The table lists the maximum zone-centre phonon frequency without LO shift and volume per atom of 13 crystals of space group R3m. All values were calculated with WC in SIESTA 5.4.2.

```
crystal      max. phonon at Γ, no LO shift (cm⁻¹)  volume per atom (Å³)
SnTe                                         51.8                  31.6
GaInSb2                                     209.9                  32.0
In2SbAs                                     210.4                  32.0
CuSbSeO                                     287.0                  18.7
In2AsP                                      303.2                  27.3
Zn3Cd2Se2S3                                 332.6                  23.1
ZnAlSbSe                                    344.8                  26.6
Al2SbAs                                     358.4                  26.3
Al2AsP                                      421.9                  22.0
GePb2C                                      435.4                  25.6
ZnAlPSe                                     445.4                  21.7
HgSnCO                                      608.2                  16.4
InBP2                                       720.8                  18.2
```

The table shows an inverse link. A higher maximum zone-centre phonon frequency without LO shift mostly comes with a smaller volume per atom. Al2SbAs does not fit the pattern when set beside CuSbSeO. Its maximum zone-centre phonon frequency without LO shift is higher (358.4 cm⁻¹ against 287.0 cm⁻¹). Its volume per atom is larger (26.3 Å³ against 18.7 Å³).